# Table of cohesive energies for crystals that contain carbon

The following 13 crystals that contain carbon are shown with cohesive energies. The calculations used PBEsol and were run in VASP. The crystal structures used here were relaxed beforehand with HSE06+D3. Unlike the other values, the mean atomic mass follows directly from the formula.

```
crystal  structure  mean atomic mass (u)  cohesive energy (eV/atom)
H4CSN2     P-42_1m                    10                        4.2
H4CN2O     P-42_1m                     8                        4.6
CS2       P4_2/mnm                    25                        4.6
TeCO           R3m                    52                        4.9
AgCN          P6mm                    45                        5.0
AuCN           R3m                    74                        5.3
AuCN          P6mm                    74                        5.4
CuCN           R3m                    30                        5.5
CuCN          P6mm                    30                        5.5
CSO            R3m                    20                        5.5
CO2           Cmce                    15                        6.3
CO2       P4_2/mnm                    15                        6.3
CO2         rutile                    15                        6.3
```

The cohesive energy shows no steady trend along CuCN (P6mm) 5.5 eV/atom, AgCN 5.0 eV/atom, AuCN (P6mm) 5.4 eV/atom, where one element moves down its group. No clear link between cohesive energy and mean atomic mass appears in these data.